The table lists the density and lattice parameter a of 9 crystals of space group I4/mmm that contain germanium. All values were calculated with AM05 in VASP 6.6.1.

| crystal | density (g/cm³) | a (Å) |
|---|---|---|
| ThRu2Ge2 | 10.8 | 4.245 |
| TiTaGe | 10.0 | 3.760 |
| ThGeTe | 9.1 | 4.166 |
| CeAg2Ge2 | 8.5 | 4.228 |
| CeNi2Ge2 | 8.4 | 4.076 |
| CeCu2Ge2 | 8.2 | 4.099 |
| Ba2GeO4 | 6.6 | 3.987 |
| TiVGe | 6.5 | 3.559 |
| SiGe2 | 5.6 | 3.193 |

The density and the lattice parameter a tend to go together. A higher density mostly comes with a larger lattice parameter a. One exception is TiTaGe against CeCu2Ge2. TiTaGe has the higher density (10.0 g/cm³ against 8.2 g/cm³). Yet its lattice parameter a is smaller: 3.760 Å against 4.099 Å.

Among the crystals that contain cerium, 3 in all, the mean lattice parameter a is 4.134 Å. Among the remaining ones it is 3.818 Å. The largest lattice parameter a in the table is that of ThRu2Ge2. The smallest is that of SiGe2.